## The minimum optical phonon frequency, maximum zone-centre phonon frequency without LO shift, volume per atom and formation energy of crystals that contain aluminium

For 10 crystals that contain aluminium we list here the minimum optical phonon frequency, maximum zone-centre phonon frequency without LO shift, volume per atom and formation energy, which were obtained from calculations with r2SCAN, carried out in the unnamed plane-wave code.

| crystal | structure | min. optical phonon at Γ (cm⁻¹) | max. phonon at Γ, no LO shift (cm⁻¹) | volume per atom (Å³) | formation energy (eV/atom) |
|---|---|---|---|---|---|
| AlWS4 | Cmmm | -159.06 | 442.2 | 19.0 | -0.690 |
| AlGaO3 | Cm | 128.95 | 805.6 | 9.9 | -2.678 |
| KAl4IO6 | P6/mmm | -81.54 | 1095.5 | 20.5 | -2.475 |
| AlGaSbAs | P3m1 | 42.22 | 363.6 | 25.9 | -0.366 |
| TiNbAl6 | Cmmm | 169.88 | 390.0 | 15.7 | -0.458 |
| Sc3AlN4 | Pm-3m | -113.89 | 575.7 | 10.7 | -1.878 |
| SrHfAl2O6 | R32 | -229.85 | 798.7 | 10.2 | -3.279 |
| Na2Al2SeS3 | C2 | 84.50 | 448.5 | 23.4 | -1.387 |
| ScAl3N4 | Pm-3m | 260.83 | 724.0 | 9.2 | -1.468 |
| Al3In2As3P2 | R3m | 42.24 | 433.9 | 24.0 | -0.525 |

- Among these crystals the formation energy is highest for AlGaSbAs, at -0.366 eV/atom, and lowest for SrHfAl2O6, at -3.279 eV/atom.
- The formation energy and the maximum zone-centre phonon frequency without LO shift tend to run in opposite directions: where the formation energy is higher, the maximum zone-centre phonon frequency without LO shift is mostly lower.
- The tendency does not hold everywhere. Compared with SrHfAl2O6, KAl4IO6 has the higher formation energy (-2.475 eV/atom against -3.279 eV/atom) but a maximum zone-centre phonon frequency without LO shift that is higher, 1095.5 cm⁻¹ against 798.7 cm⁻¹.
- The 3 crystals that contain oxygen have a mean formation energy of -2.811 eV/atom, whereas the others average -0.967 eV/atom.

The phonon frequencies are listed in the table below, with imaginary frequencies written as negative numbers by convention, so any negative entry marks a structure that is unstable in this form.